Crystals of space group P-43m: calculated density, volume per atom and band gap

For 11 crystals of space group P-43m, we calculated the density, volume per atom and band gap with PBE, using ABINIT 10.8.3, and collect the results in the following table.

| crystal | density (g/cm³) | volume per atom (Å³) | band gap (eV) |
|---|---|---|---|
| ZnHg3Te4 | 7.0 | 34.9 | 0.000 |
| AlIn3As4 | 5.0 | 28.0 | 0.000 |
| Mg3CdS4 | 2.7 | 23.8 | 2.627 |
| ZnCd3Se4 | 5.3 | 28.1 | 0.602 |
| Al3InAs4 | 4.1 | 24.9 | 1.149 |
| Mg3CdSe4 | 3.8 | 27.6 | 1.930 |
| Zn3HgTe4 | 6.0 | 31.2 | 0.500 |
| Ga3InAs4 | 5.1 | 25.2 | 0.000 |
| Mg3CdTe4 | 4.1 | 34.9 | 1.771 |
| ZnCd3S4 | 4.5 | 24.4 | 1.192 |
| GaIn3As4 | 5.3 | 28.1 | 0.000 |

Looking down the table, one sees that the band gap mostly runs opposite to the density: crystals with a higher density usually have a smaller band gap. ZnCd3Se4 is an exception to this trend: its density is higher than that of AlIn3As4 (5.3 g/cm³ against 5.0 g/cm³), yet its band gap is larger (0.602 eV against 0.000 eV). The comparison of Zn3HgTe4 with Ga3InAs4 gives a further counterexample. The density is higher for Zn3HgTe4 (6.0 g/cm³) than for Ga3InAs4 (5.1 g/cm³), while the band gap is larger for Zn3HgTe4 (0.500 eV) than for Ga3InAs4 (0.000 eV). The mean band gap is 2.109 eV for the 3 crystals that contain magnesium and 0.430 eV for all other entries. The band gap decreases at each step of the series Mg3CdS4 2.627 eV, Mg3CdSe4 1.930 eV, Mg3CdTe4 1.771 eV, in which one element moves down its group while the rest stays the same.

Since PBE usually gives slightly larger volumes than measured, the densities it gives are slightly too low.